## Computed effective electron mass and band gap for crystals that contain aluminium

Using ABINIT at the PBEsol level, I obtained the effective electron mass and band gap of 7 crystals that contain aluminium, as listed below.

| crystal | structure | electron mass (mₑ) | band gap (eV) |
|---|---|---|---|
| Al4GaP5 | R3m | 0.33 | 1.392 |
| Al2Ga3InP6 | P-4m2 | 0.34 | 1.290 |
| VAlS4 | I-4 | 0.79 | 0.644 |
| Al2GaSb2P | Cm | 0.23 | 0.689 |
| Al4Sb2AsP | P3m1 | 0.21 | 0.321 |
| AlGa3S6 | R3 | 0.11 | 1.081 |
| AlInO3 | R32 | 0.26 | 2.454 |

In this table AlInO3 has the largest band gap, 2.454 eV, and Al4Sb2AsP the smallest, 0.321 eV. No clear tendency links the band gap to the effective electron mass among these crystals. Measured band gaps are usually larger than those calculated with PBEsol.